Below, 8 crystals that contain nickel are listed together with their effective electron mass, volume per atom and maximum atomic spin moment, which were obtained from PBEsol calculations in GPAW 26.7.0.

| crystal | electron mass (mₑ) | volume per atom (Å³) | max. spin moment of an atom (μB) |
|---|---|---|---|
| MnNiO3 (R-3) | 2.92 | 9.1 | 2.429 |
| NiSiBi2O6 (R3) | 1.53 | 11.1 | 1.588 |
| K4MgNi3F12 (Im-3m) | 1.51 | 12.8 | 1.726 |
| HfNiBi2O6 (R3) | 1.30 | 13.0 | 1.583 |
| NiSnBi2O6 (R3) | 1.12 | 12.9 | 1.568 |
| NiO (R-3m) | 0.90 | 8.8 | 1.316 |
| NiWO4 (P2/c) | 0.88 | 10.4 | 1.541 |
| GeNi2O4 (spinel) | 0.73 | 9.9 | 1.573 |

- The largest effective electron mass in the table is found for MnNiO3 (2.92 mₑ), the smallest for GeNi2O4 (0.73 mₑ).
- Where the effective electron mass is larger, the maximum atomic spin moment is mostly larger too.
- Against the trend, a larger effective electron mass is found for NiO than for GeNi2O4 (0.90 mₑ and 0.73 mₑ), whereas the maximum atomic spin moment of NiO is smaller: 1.316 μB, compared with 1.573 μB.